The table lists density and density of states near the Fermi level for 9 crystals of three elements. All values were calculated with LDA in CP2K.

```
crystal	structure	density (g/cm³)	DOS within 0.2 eV of the Fermi level (states/eV per atom)
ScB3N4	Imm2	2.800	0.20
Mg3Cu3As4	P-43m	4.851	0.46
KCu4S3	P4/mmm	5.010	0.41
Si3Ge3Sn4	Imm2	5.120	0.04
ZrSnS2	R-3m	5.368	0.55
Ga2SbN	P-4m2	6.319	0.45
AlAgTe2	P-42_1m	6.588	0.13
Cd2SeS	R-3m	6.739	0.27
ScCo3B2	P6/mmm	6.974	0.49
```

Across these rows, density and density of states near the Fermi level vary without a clear pattern. No crystal in the table exceeds ZrSnS2 in density of states near the Fermi level, at 0.55 states/eV per atom. None falls below Si3Ge3Sn4, at 0.04 states/eV per atom. LDA usually underestimates volumes slightly. The densities are then slightly overestimated.